### Outward shift of the neighbours, maximum atomic spin moment, maximum gap near the Fermi level and maximum shift of a host atom for a set of point defects in crystals that contain yttrium

Here we collect calculated outward shift of the neighbours, maximum atomic spin moment, maximum gap near the Fermi level and maximum shift of a host atom for 8 point defects in crystals that contain yttrium. The calculations used r2SCAN and were run in the unnamed plane-wave code.

| crystal | crystal structure | defect | mean outward shift of neighbours (Å) | max. spin moment of an atom (μB) | max. gap near the Fermi level (eV) | max. shift of a host atom (Å) |
|---|---|---|---|---|---|---|
| YSiTe3 | – | Y vacancy, sheet, cell of 39 atoms | 0.009 | 0.20 | 1.106 | 0.1 |
| YGa2N3 | P3m1 | Y vacancy, cell of 23 atoms | -0.031 | 0.21 | 1.106 | 1.6 |
| LaYAl2O6 | R32 | Y vacancy, cell of 39 atoms | 0.214 | 0.38 | 4.914 | 0.2 |
| YGaO3 | R32 | Ga vacancy, cell of 39 atoms | 0.197 | 0.47 | 3.106 | 1.2 |
| YAlO3 | Imma | Y vacancy, cell of 39 atoms | 0.127 | 0.63 | 4.621 | 0.2 |
| LaYTa2O8 | C2 | Y-on-Ta antisite (site 1 of 2), cell of 24 atoms | 0.270 | 0.64 | 4.076 | 0.3 |
| La5YO9 | Cm | La vacancy (site 1 of 5), cell of 44 atoms | 0.285 | 0.76 | 3.955 | 1.0 |
| Y2TaNbO8 | C2 | Nb vacancy, cell of 47 atoms | 0.011 | 1.29 | 2.269 | 0.3 |

Averaged over the 3 crystals that contain lanthanum, the maximum gap near the Fermi level is 4.315 eV. For the remaining crystals the mean is 2.442 eV. Crystals with a larger maximum gap near the Fermi level mostly have a larger outward shift of the neighbours as well, though this is a tendency and not a strict rule. The trend does not hold for the Y vacancy in LaYAl2O6 and the La vacancy in La5YO9. The maximum gap near the Fermi level is 4.914 eV for the Y vacancy in LaYAl2O6 and 3.955 eV for the La vacancy in La5YO9, while the outward shift of the neighbours is 0.214 Å and 0.285 Å respectively, so the outward shift of the neighbours of the Y vacancy in LaYAl2O6 is smaller.